Computed electron affinity, band gap and ionisation energy for films with (11-20) faces

In VASP 6.6.1, with SCAN, the electron affinity, band gap and ionisation energy were calculated for 13 films with (11-20) faces, and the table reports the results. Relaxation of the crystal structures had been done beforehand with PBEsol.

```
crystal              crystal structure                    film  electron affinity (eV)  band gap (eV)  ionisation energy (eV)
Sc3AlN4(11-20)                    R-3m                   7.8 Å                    2.94          0.510                    3.45
ZrSiC2(11-20)                      R3m                   9.9 Å                    2.69          0.991                    3.68
CsVBr3(11-20)                 P6_3/mmc                   7.5 Å                    2.13          1.738                    3.86
BiP(11-20)                         R3m                  12.2 Å                    4.39          0.235                    4.62
NaSbTeSe(11-20)                    R3m                  10.6 Å                    3.77          0.954                    4.72
B2PN(11-20)                       P3m1                   8.6 Å                    3.81          1.034                    4.84
GaAlSb2(11-20)                     R3m                   8.7 Å                    4.11          0.742                    4.85
MgGeN2(11-20)                     P3m1                   8.0 Å                    4.10          1.034                    5.13
Al2SbAs(11-20)                     R3m                  12.6 Å                    4.30          0.869                    5.17
Ga5In3Sb2N10(11-20)                  –  8 Å, Sb at the surface                    3.63          1.577                    5.21
Zn2TeSe(11-20)                    P3m1                  10.3 Å                    3.50          2.055                    5.56
Mg2AsCl(11-20)                     R3m                   4.4 Å                    3.54          2.022                    5.56
LiInAsCl(11-20)                    R3m                   4.2 Å                    3.20          2.393                    5.60
```

Taken over the whole table, a larger band gap is mostly found together with a higher ionisation energy. With an ionisation energy of 5.17 eV, Al2SbAs(11-20) exceeds CsVBr3(11-20) (3.86 eV) in this respect, yet the band gap of Al2SbAs(11-20), 0.869 eV, is smaller than that of CsVBr3(11-20), 1.738 eV.